### Calculated lattice parameter a and minimum optical phonon frequency of crystals of space group P3m1 that contain selenium

The table lists the lattice parameter a and minimum optical phonon frequency of 14 crystals of space group P3m1 that contain selenium, all calculated with PET-OMAD-S+D3(BJ) in UPET 0.3.1.

```
crystal       a (Å)  min. optical phonon at Γ (cm⁻¹)
Mo2TeSe2S    3.2489                             33.2
Zn2Cd4Se3S3  4.0404                             23.9
MgZnSe2      4.0329                             42.4
W4Te3Se5     3.3159                             20.2
NaPTeSe      4.3545                            −74.9
Mo2TeSe3     3.2857                             33.5
Zn3Te2Se     4.1337                             26.2
MgZn5Te3Se3  4.1058                             10.8
Mg2ZnCdSe4   4.1179                             28.7
Mg3Te2Se     4.3900                             18.4
Mo2SeS3      3.1393                             37.9
Zn5CdTe3Se3  4.1144                             21.9
MgCd5Se6     4.2415                             19.0
Zn6TeSe3S2   3.9227                             30.5
```

Mg3Te2Se has the largest lattice parameter a in the table, 4.3900 Å, and Mo2SeS3 has the smallest, at 3.1393 Å. The lattice parameter a and the minimum optical phonon frequency tend to move in opposite directions: a larger lattice parameter a usually comes with a lower minimum optical phonon frequency. Compare Mg2ZnCdSe4 with W4Te3Se5: a larger lattice parameter a for Mg2ZnCdSe4 (4.1179 Å against 3.3159 Å) comes with a higher minimum optical phonon frequency (28.7 cm⁻¹ against 20.2 cm⁻¹). The trend also fails for MgZnSe2 relative to Mo2TeSe2S. Although its lattice parameter a is larger (4.0329 Å versus 3.2489 Å), MgZnSe2 has a minimum optical phonon frequency of 42.4 cm⁻¹, which is higher than the 33.2 cm⁻¹ of Mo2TeSe2S. Among the 3 crystals that contain molybdenum, the mean lattice parameter a is 3.2246 Å. The other crystals give a mean of 4.0700 Å.

In the phonon table, a negative frequency stands for an imaginary one. An imaginary frequency means the structure is not stable in this form.